**Crystals with the Heusler structure: calculated volume per atom and minimum optical phonon frequency**

I calculated the volume per atom and minimum optical phonon frequency of 9 crystals with the Heusler structure with PET-MAD-S 1.6, using UPET, and collect the results in the table below.

```
crystal,volume per atom (Å³),min. optical phonon at Γ (cm⁻¹)
Hf2ZnPd,17.8,54.09
LiIn2Bi,26.6,58.74
Li2CdPb,19.6,64.46
ScGa2Au,17.2,95.96
Ta2HgMo,17.8,117.07
Li2MgHg,17.6,118.03
RuWGe2,14.3,128.86
LiCdPd2,15.5,129.91
LiGaPd2,13.6,141.51
```

As a rule, though not without exception, a crystal with a higher minimum optical phonon frequency has a smaller volume per atom here. The trend breaks down for Li2CdPb relative to Hf2ZnPd. Its minimum optical phonon frequency is higher, at 64.46 cm⁻¹ against 54.09 cm⁻¹, but its volume per atom is larger, at 19.6 Å³ against 17.8 Å³. The calculated volume per atom is smallest for LiGaPd2, with 13.6 Å³, and largest for LiIn2Bi, with 26.6 Å³.